## Survey of crystals of space group R3m that contain phosphorus with respect to density and volume per atom

Listed below are 9 crystals of space group R3m that contain phosphorus together with their density and volume per atom. Each value is the result of a PET-OMAD-S calculation performed in UPET 0.3.1.

```
crystal     density (g/cm³)  volume per atom (Å³)
LiAlPBr               2.558                  23.5
In5As3P2              5.278                  27.1
CdPbSbP               6.239                  31.4
LiAlPCl               1.933                  21.6
LiAlPI                3.141                  25.3
Ga2In5As6P            5.389                  26.3
CdSnSbP               5.356                  29.7
Al4GaAs4P             3.777                  22.3
Ga8SbAs2P5            4.713                  21.7
```

As a rule, the crystals whose density is higher are also those whose volume per atom is larger. The tendency is not without exceptions. Not every pair follows the trend, however. Ga8SbAs2P5 has a higher density than LiAlPBr, with 4.713 g/cm³ compared with 2.558 g/cm³, but its volume per atom of 21.7 Å³ is smaller than the 23.5 Å³ of LiAlPBr. The relation used here is that density is the mean atomic mass over the volume per atom. A factor of 1.6605 converts the result from u per Å³ to g/cm³. For the 3 crystals that contain lithium, the density averages 2.544 g/cm³. The corresponding figure for the other crystals is 5.125 g/cm³. Along the series LiAlPCl 1.933 g/cm³, LiAlPBr 2.558 g/cm³, LiAlPI 3.141 g/cm³, in which a single element is exchanged for the one below it in its group, the density becomes larger at each step.